**Crystals of three elements: band gaps**

Below are band gaps of 10 crystals of three elements. None of the values is measured. They were computed in VASP with DD-PBE0. All crystal structures come from an earlier relaxation with HSE06. The formula determines the mean atomic mass. No calculation was involved.

| crystal | structure | mean atomic mass (u) | band gap (eV) |
|---|---|---|---|
| CaSi2O5 | C2/c | 22.0 | 8.242 |
| Li2CO3 | P6_3/mcm | 12.3 | 7.861 |
| SrCaF4 | P4/mmm | 33.9 | 12.191 |
| Mg2SeS | P-4m2 | 39.9 | 4.329 |
| InAsO3 | R3m | 47.5 | 5.120 |
| YAsO3 | R3m | 42.4 | 6.625 |
| ScAlO3 | R-3c | 24.0 | 6.192 |
| SrSnO3 | Imma | 50.9 | 4.004 |
| CaPb2O5 | C2/c | 66.8 | 1.727 |
| K2CO3 | P6_3/mcm | 23.0 | 8.428 |

The largest band gap belongs to SrCaF4, at 12.191 eV. The smallest belongs to CaPb2O5, at 1.727 eV. The band gap and the mean atomic mass tend to move in opposite directions. Crystals with a larger band gap mostly have a lower mean atomic mass. Not every pair fits. For SrCaF4, the band gap is 12.191 eV, larger than the 7.861 eV of Li2CO3. Its mean atomic mass of 33.9 u is higher than the 12.3 u of Li2CO3.